Calculations with SevenNet-l3i5+D3(BJ) in SevenNet 0.13.0 give the substitution energy and distance to the site's neighbours for the 7 point defects in crystals that contain sulfur in the table below.

| crystal | crystal structure | defect | substitution energy (eV) | mean distance to neighbours (Å) |
|---|---|---|---|---|
| Sn4Se5S3 | Pm | As-doped, cell of 24 atoms | 1.2 | 2.720 |
| SnSeS | P3m1 | P-doped, cell of 27 atoms | 1.5 | 2.584 |
| W3MoS8 | Pmm2 | P-doped, cell of 24 atoms | 1.1 | 2.406 |
| WMoSe2S2 | P3m1 | Nb-doped, cell of 24 atoms | -0.5 | 2.508 |
| VCu3S4 | I-42m | Mo-doped, cell of 32 atoms | 0.8 | 2.225 |
| PtSn2S6 | P-3m1 | N-doped, cell of 36 atoms | 3.1 | 2.116 |
| Hf2Se3S | P-3m1 | As-doped, cell of 36 atoms | 2.3 | 2.697 |

The distance to the site's neighbours ranges from 2.116 Å for N-doped PtSn2S6 up to 2.720 Å for As-doped Sn4Se5S3. For these crystals, the substitution energy does not rise or fall in any regular way with the distance to the site's neighbours. If we take the 4 crystals that contain selenium, their distance to the site's neighbours averages 2.627 Å. For the rest of the table the average is 2.249 Å.

All defects here are neutral. Their energies are given for atoms exchanged with the pure elements.